Using VASP 6.6.1 with PBE+U, we calculated the formation energy, net spin moment per atom and volume per atom of 13 crystals that contain gadolinium. Here are the numbers. Unlike the other columns, the mean atomic mass is simply worked out from the formula.

| crystal | mean atomic mass (u) | formation energy (eV/atom) | net moment per atom (μB) | volume per atom (Å³) |
|---|---|---|---|---|
| K2GdCdSb2 (Pmc2_1) | 99 | −0.49 | 1.3 | 32.2 |
| Na10GdSn12 (I-43m) | 79 | −0.27 | 0.3 | 31.3 |
| GdIn8TlSe6 (I4/m) | 110 | −0.70 | 0.4 | 29.6 |
| Gd12In3Fe2 (I4/mmm) | 138 | −0.19 | 5.2 | 28.6 |
| RbGd2CuSe4 (Cmcm) | 97 | −1.73 | 0.0 | 27.5 |
| Gd4MgCo (F-43m) | 119 | −0.11 | 5.0 | 27.2 |
| Gd12Co6Pb (Im-3) | 129 | −0.20 | 4.5 | 25.1 |
| GdMgAl2 (Pnma) | 59 | −0.30 | 1.9 | 22.0 |
| Ca3GdAl8 (R3m) | 41 | −0.37 | 0.0 | 21.2 |
| GdAl7Ag3 (R-3c) | 61 | −0.20 | 0.6 | 18.6 |
| Gd2W3Si4 (P2_1/c) | 109 | −0.48 | 1.6 | 17.1 |
| Sr2GdBiO6 (P2_1/c) | 64 | −2.82 | 0.7 | 15.7 |
| Gd3AsO7 (C222_1) | 60 | −3.25 | 0.0 | 13.3 |

The formation energy and the net spin moment per atom mostly move together here. A crystal with a higher formation energy usually also has a larger net spin moment per atom. One exception is Ca3GdAl8 compared with Sr2GdBiO6: Ca3GdAl8 has the higher formation energy of the two (−0.37 eV/atom against −2.82 eV/atom), yet its net spin moment per atom is smaller (0.0 μB against 0.7 μB). Na10GdSn12 is another exception: its formation energy is higher than that of K2GdCdSb2 (−0.27 eV/atom against −0.49 eV/atom), yet its net spin moment per atom is smaller (0.3 μB against 1.3 μB).